The table lists the Poisson's ratio, elastic constant C33 and elastic constant C11 of 19 crystals of space group P3m1, calculated with PET-OMAD-S in UPET.

| crystal | Poisson's ratio | C33 (GPa) | C11 (GPa) |
|---|---|---|---|
| Ga4SbAs3 | 0.263 | 127.33 | 103.76 |
| ZrHfNbN3 | 0.271 | 384.69 | 427.76 |
| HfTiNbN3 | 0.280 | 402.26 | 444.82 |
| HfWMoC3 | 0.286 | 440.46 | 456.85 |
| AlGaIn2Sb4 | 0.287 | 89.64 | 73.50 |
| Zn3BeSeS3 | 0.292 | 153.83 | 126.23 |
| Ga2In4Sb3P3 | 0.296 | 102.33 | 90.31 |
| HfGeSnC | 0.317 | 229.76 | 145.80 |
| AlIn4BP6 | 0.327 | 159.76 | 101.09 |
| Zn2HgS3 | 0.331 | 129.83 | 104.27 |
| BeCd2TeSe2 | 0.335 | 101.29 | 79.01 |
| Sc3GaIn4N8 | 0.340 | 199.87 | 219.90 |
| MgZnSe2 | 0.350 | 92.76 | 78.49 |
| MgSiAs2 | 0.351 | 109.87 | 65.05 |
| Zn2Cd2TeS3 | 0.353 | 114.86 | 76.32 |
| HfNb3Si2C6 | 0.356 | 355.39 | 294.14 |
| Mg2Hg2SeS3 | 0.378 | 81.36 | 76.01 |
| AlWCN | 0.390 | 403.57 | 311.44 |
| AlMoN2 | 0.414 | 492.21 | 321.04 |

The elastic constant C11 tends to be higher where the elastic constant C33 is higher. One exception: MgSiAs2 has a higher elastic constant C33 than MgZnSe2 (109.87 GPa against 92.76 GPa), while its elastic constant C11 is lower (65.05 GPa against 78.49 GPa). The 5 crystals that contain nitrogen have a mean elastic constant C33 of 376.52 GPa, the others one of 163.46 GPa.